### Table of effective hole mass and formation energy for crystals of space group Cm

Each of the 8 crystals of space group Cm in the table has its effective hole mass and formation energy from a calculation with PBEsol, run in VASP.

| crystal | hole mass (mₑ) | formation energy (eV/atom) |
|---|---|---|
| Zn2Cd3Se2S3 | 0.25 | -0.6446 |
| Al2B3As5 | 0.25 | -0.0206 |
| Sc2Pb2Te5 | 0.27 | -0.7575 |
| Al3GaInSb5 | 0.11 | -0.0994 |
| Y2Sc2InN5 | 0.46 | -1.5080 |
| Al5Ga2InN8 | 0.60 | -1.0763 |
| YSc4GaN6 | 0.57 | -1.6666 |
| NbVMoO8 | 2.10 | -2.3357 |

The largest effective hole mass belongs to NbVMoO8 (2.10 mₑ), the smallest effective hole mass to Al3GaInSb5 (0.11 mₑ). In general, the formation energy is lower where the effective hole mass is larger, though not in every case. The tendency does not hold for Al2B3As5 and Al3GaInSb5. The effective hole mass of Al2B3As5 is larger (0.25 mₑ against 0.11 mₑ), but its formation energy is higher (-0.0206 eV/atom against -0.0994 eV/atom).